The following table covers 12 hafnium vacancies. The maximum gap near the Fermi level, outward shift of the neighbours and defect formation energy given there were calculated in VASP 6.6.1 with PBEsol.

| crystal | crystal structure | defect | max. gap near the Fermi level (eV) | mean outward shift of neighbours (Å) | defect formation energy (eV) |
|---|---|---|---|---|---|
| HfSnO4 | Cmmm | Hf vacancy, cell of 23 atoms | 2.5 | 0.14 | 17.57 |
| HfO2 | I4_1/amd | Hf vacancy, cell of 29 atoms | 4.0 | 0.19 | 18.43 |
| Hf3Si3N8 | R3 | Hf vacancy, cell of 27 atoms | 2.2 | 0.05 | 11.38 |
| Hf5GeN8 | Pm | Hf vacancy (site 3 of 5), cell of 27 atoms | 0.9 | 0.35 | 9.52 |
| ZrHfO4 | C2/m | Hf vacancy, cell of 35 atoms | 3.1 | 0.23 | 18.29 |
| HfSiC2 | P6_3mc | Hf vacancy, cell of 31 atoms | 0.4 | 0.05 | 7.67 |
| Ba2Hf7O16 | R-3 | Hf vacancy (6-fold site), cell of 24 atoms | 4.4 | 0.21 | 18.70 |
| HfNb2O6 | P4_2/mnm | Hf vacancy, cell of 35 atoms | 2.1 | 0.13 | 4.17 |
| Ba2ZrHfO6 | Fm-3m | Hf vacancy, cell of 39 atoms | 3.6 | 0.10 | 17.18 |
| Mg2Hf3O8 | P6_3mc | Hf vacancy, cell of 25 atoms | 3.8 | 0.28 | 14.21 |
| HfPtSi | half-Heusler | Hf vacancy, cell of 23 atoms | 0.9 | −0.07 | 5.34 |
| Hf2SiSnO8 | I-4m2 | Hf vacancy (8-fold site), cell of 23 atoms | 2.1 | 0.28 | 18.03 |

The maximum gap near the Fermi level is largest for the Hf vacancy in Ba2Hf7O16 and smallest for the Hf vacancy in HfSiC2, at 4.4 eV and 0.4 eV. The maximum gap near the Fermi level and the defect formation energy tend to rise together: crystals with a larger maximum gap near the Fermi level mostly show a higher defect formation energy. An exception can be seen in the Hf vacancy in Mg2Hf3O8, whose maximum gap near the Fermi level (3.8 eV) is larger than that of the Hf vacancy in Hf2SiSnO8 (2.1 eV), while its defect formation energy (14.21 eV) is lower than that of the Hf vacancy in Hf2SiSnO8 (18.03 eV).